Calculated values of elastic constant C33, elastic constant C11 and maximum zone-centre phonon frequency without LO shift across crystals that contain germanium

The table below lists the elastic constant C33, elastic constant C11 and maximum zone-centre phonon frequency without LO shift of 9 crystals that contain germanium, calculated with SevenNet-0 in SevenNet.

```
crystal             C33 (GPa)  C11 (GPa)  max. phonon at Γ, no LO shift (cm⁻¹)
Si3Ge3N8 (R3)             432     398.41                                871.67
Hf2SiGeO8 (I-4m2)         435     365.71                                936.66
Ta3V7Ge6 (P-62m)          244     277.42                                257.26
TiReGe (P-62m)            208     265.50                                262.72
LaTaSiGeO8 (I-4m2)        392     262.67                                841.64
Co4GeSn (P-6m2)           283     166.57                                261.73
ZnGeTe2 (R-3m)             65      73.24                                140.75
La4InGe4Sn (P4/m)          84      69.72                                181.57
Ba3Cu3SiGe2 (R32)          76      59.66                                219.06
```

- Sorting the table by maximum zone-centre phonon frequency without LO shift shows the elastic constant C33 generally increasing as well, with some exceptions.
- For TiReGe and Ta3V7Ge6 the pattern is reversed: TiReGe has the higher maximum zone-centre phonon frequency without LO shift (262.72 cm⁻¹ vs 257.26 cm⁻¹) but the lower elastic constant C33 (208 GPa vs 244 GPa).
- At 936.66 cm⁻¹, the maximum zone-centre phonon frequency without LO shift of Hf2SiGeO8 is the highest in the set. At the other end, ZnGeTe2 has a maximum zone-centre phonon frequency without LO shift of 140.75 cm⁻¹.